### Calculated band gaps of crystals that contain tellurium

The following table reports calculated band gaps for 10 crystals that contain tellurium, obtained with r2SCAN+D4 in VASP 6.6.1. The geometries underlying these results were relaxed with PBE+D3(BJ) in a preceding step. The mean atomic mass is included for reference and is fixed by the formula, independent of the calculations.

| crystal | structure | mean atomic mass (u) | band gap (eV) |
|---|---|---|---|
| Al2TeSe2 | R3m | 67.9 | 0.0 |
| GaSbTe2Se | R3m | 105.1 | 0.0 |
| GaIn3Te2Se2 | P3m1 | 103.4 | 0.2 |
| Bi3SbTe6 | R3m | 151.4 | 0.4 |
| GaIn3TeSe3 | P3m1 | 97.3 | 0.5 |
| Bi2Te3 | R-3m | 160.2 | 0.5 |
| InTe | P6_3/mmc | 121.2 | 0.5 |
| GaInTe2 | P-6m2 | 109.9 | 0.5 |
| BiSb3Te3SeS2 | Cm | 110.0 | 0.7 |
| Al4TeSe2S | P3m1 | 53.2 | 0.9 |

Across the crystals listed, the mean atomic mass gives no reliable indication of the band gap. It should be kept in mind that such calculations do not establish whether every one of these crystals can be synthesised, and several exist only on paper.